**Calculated volume per atom, Young's modulus and minimum optical phonon frequency of crystals that contain phosphorus**

Listed: volume per atom, Young's modulus and minimum optical phonon frequency of 9 crystals that contain phosphorus, computed with PET-MAD-S 1.6 in UPET.

| crystal | structure | volume per atom (Å³) | Young's modulus (GPa) | min. optical phonon at Γ (cm⁻¹) |
|---|---|---|---|---|
| AlGa2SbP2 | P3m1 | 23.0 | 98.9 | 56.43 |
| In4Sb2PN | R3m | 27.1 | 49.4 | 25.13 |
| InPt6P | P4/mmm | 15.4 | 102.5 | -211.57 |
| Mg3P2 | P-3m1 | 19.4 | 88.8 | 162.43 |
| In5SbAs3P | Cm | 29.0 | 64.7 | 43.85 |
| GaIn2AuP4 | Pmm2 | 23.1 | 61.0 | 59.03 |
| InTlPN | R3m | 21.1 | 82.5 | 51.41 |
| K2ZnCdP2 | P-6m2 | 26.0 | 63.6 | 55.14 |
| Al4InAs3P2 | R3m | 23.0 | 97.4 | 43.77 |

- A higher Young's modulus mostly goes with a smaller volume per atom here.
- Compare AlGa2SbP2 (Young's modulus 98.9 GPa, volume per atom 23.0 Å³) with Mg3P2 (Young's modulus 88.8 GPa, volume per atom 19.4 Å³). AlGa2SbP2 has the higher Young's modulus, yet the larger volume per atom.
- A mean volume per atom of 26.4 Å³ is found for the 3 crystals that contain antimony, against 21.3 Å³ for the rest.
- The volume per atom ranges from 15.4 Å³ for InPt6P to 29.0 Å³ for In5SbAs3P.

Negative frequencies in the table denote imaginary modes. They indicate that the structure is not stable in this form.